Table of formation energy, density and volume per atom for crystals of space group P4mm

The table contains 9 crystals of space group P4mm together with their formation energy, density and volume per atom, which were calculated with PET-OMat-S in UPET. The column with the mean atomic mass was added from the formulas and was not an output of the calculations.

```
crystal      mean atomic mass (u)  formation energy (eV/atom)  density (g/cm³)  volume per atom (Å³)
Cd3Pb3Se4S2                 111.6                      -0.485             7.07                 26.20
Ni3Au5                      145.1                       0.047            15.85                 15.20
PtRuSiGe                     99.2                      -0.336            11.11                 14.83
CrInFeCu                     71.6                       0.372             8.02                 14.81
TiCuIrW                     121.9                      -0.094            13.85                 14.61
MnFe2Pd5Pt2                 108.9                      -0.115            12.41                 14.57
MnCoNi3Pd3                   76.2                      -0.040             9.77                 12.94
ZrHfN2                       74.4                      -1.814            10.39                 11.90
FeNi                         57.3                      -0.034             8.49                 11.21
```

Cd3Pb3Se4S2 had the largest volume per atom of all the crystals, 26.20 Å³, whereas the volume per atom of FeNi was the smallest, 11.21 Å³. I found that a higher mean atomic mass usually went together with a larger volume per atom.

This did not hold for TiCuIrW and PtRuSiGe. The mean atomic mass of TiCuIrW was higher, 121.9 u against 99.2 u, yet its volume per atom was smaller, 14.61 Å³ against 14.83 Å³. A second departure from the tendency appeared for MnFe2Pd5Pt2 against CrInFeCu. The higher mean atomic mass belonged to MnFe2Pd5Pt2 (108.9 u, compared with 71.6 u for CrInFeCu), but the volume per atom we calculated for MnFe2Pd5Pt2 (14.57 Å³) is smaller than that for CrInFeCu (14.81 Å³).